This page collects 9 crystals that contain nitrogen together with their minimum direct gap and shear modulus, which we calculated with PBE using GPAW.

| crystal | structure | minimum direct gap (eV) | shear modulus (GPa) |
|---|---|---|---|
| AlIn2N3 | I-4m2 | 0.43 | 68 |
| Al2PN | Pmc2_1 | 0.71 | 65 |
| NaYZnN2 | I4mm | 0.96 | 44 |
| Zr2SN2 | P6_3/mmc | 1.64 | 73 |
| Sc2InN3 | P-3m1 | 2.13 | 116 |
| YN | zinc blende | 2.20 | 33 |
| Al3PN2 | Cmc2_1 | 2.61 | 80 |
| AlN | wurtzite | 4.03 | 119 |
| Si3N4 | I-43d | 4.18 | 146 |

- Sorting the table by shear modulus shows the minimum direct gap mostly rising with it, so crystals with a higher shear modulus usually have a larger minimum direct gap.
- AlIn2N3 and YN break the pattern: AlIn2N3 has the higher shear modulus of the two (68 GPa versus 33 GPa), and still its minimum direct gap (0.43 eV) is smaller than that of YN (2.20 eV).
- Looking at the minimum direct gap, the values span from 0.43 eV for AlIn2N3 to 4.18 eV for Si3N4.